**Band gaps of crystals that contain silicon: calculated values**

For 13 crystals that contain silicon, the band gaps given here were obtained from calculations with PBE0, performed in PySCF. The atomic positions and cell shapes were taken from earlier relaxations carried out with r2SCAN. Unlike the other quantities, the mean atomic mass is determined by the formula alone and was not calculated.

| crystal | structure | band gap (eV) | mean atomic mass (u) |
|---|---|---|---|
| SiGeO4 | F-43m | 6.87 | 27.5 |
| Si5Ge | P3m1 | 1.77 | 35.5 |
| Si3Ge | Fmm2 | 1.39 | 39.2 |
| Si3Ge | P-4m2 | 1.75 | 39.2 |
| SiGe | P-6m2 | 1.55 | 50.4 |
| SiGe | Ama2 | 1.69 | 50.4 |
| SiGe | wurtzite | 1.74 | 50.4 |
| Si3Sn | P3m1 | 1.26 | 50.7 |
| Si3As4 | P-43m | 1.65 | 54.8 |
| SiGe3 | P-4m2 | 1.52 | 61.5 |
| SiGe3 | P-6m2 | 1.42 | 61.5 |
| SiGe2Sn | Cm | 1.31 | 73.0 |
| SiSn | wurtzite | 1.51 | 73.4 |

The values of the band gap span the interval between 1.26 eV, found for Si3Sn, and 6.87 eV, found for SiGeO4. The band gap and the mean atomic mass vary largely in opposite directions: a larger band gap usually coincides with a lower mean atomic mass. One deviation concerns Si3As4 and Si3Ge (Fmm2). The band gap is larger for Si3As4, at 1.65 eV against 1.39 eV, but the mean atomic mass of Si3As4, 54.8 u, is higher than that of Si3Ge (Fmm2), 39.2 u.